### A table of effective hole mass, volume per atom and density for crystals that contain indium

Below are the effective hole mass, volume per atom and density of 9 crystals that contain indium. Each value comes from a PBE calculation carried out in VASP 6.6.1.

| crystal | hole mass (mₑ) | volume per atom (Å³) | density (g/cm³) |
|---|---|---|---|
| Al3InCd2O8 (R-3m) | 1.8 | 11.663 | 5.579 |
| AlGa5In2O12 (P1) | 3.5 | 11.696 | 5.659 |
| Ga3In4BN8 (Pm) | 0.1 | 13.022 | 6.307 |
| ScAl3In4N8 (Cm) | 0.5 | 13.671 | 5.293 |
| Y2InN3 (I4/mmm) | 0.4 | 14.261 | 6.494 |
| ScInN2 (I-42d) | 1.7 | 15.345 | 5.080 |
| Ga2In3P5 (Imm2) | 0.1 | 24.086 | 4.404 |
| InP (wurtzite) | 0.1 | 26.437 | 4.579 |
| In2Se3 (Cc) | 0.3 | 31.222 | 4.963 |

The highest density belongs to Y2InN3 (6.494 g/cm³) and the lowest to Ga2In3P5 (4.404 g/cm³). Crystals with a larger volume per atom tend to have a lower density. One exception is Y2InN3, which has a larger volume per atom than Al3InCd2O8 (14.261 Å³ against 11.663 Å³) but a higher density (6.494 g/cm³ against 5.579 g/cm³). Although Y2InN3 has the larger volume per atom, it is the denser of the two, because its atoms are heavier on average: 56 u against 39 u for Al3InCd2O8. Since density is the mean atomic mass divided by the volume per atom, this heavier mass is what outweighs the extra room. Averaged over the 4 crystals that contain nitrogen, the density comes to 5.793 g/cm³. For the remaining crystals the mean is 5.037 g/cm³.

Because PBE tends to give slightly larger volumes than measured, the densities it yields are usually slightly too low. The calculations treat all candidates alike, but they do not show whether each can be made, and some of these crystals are purely hypothetical.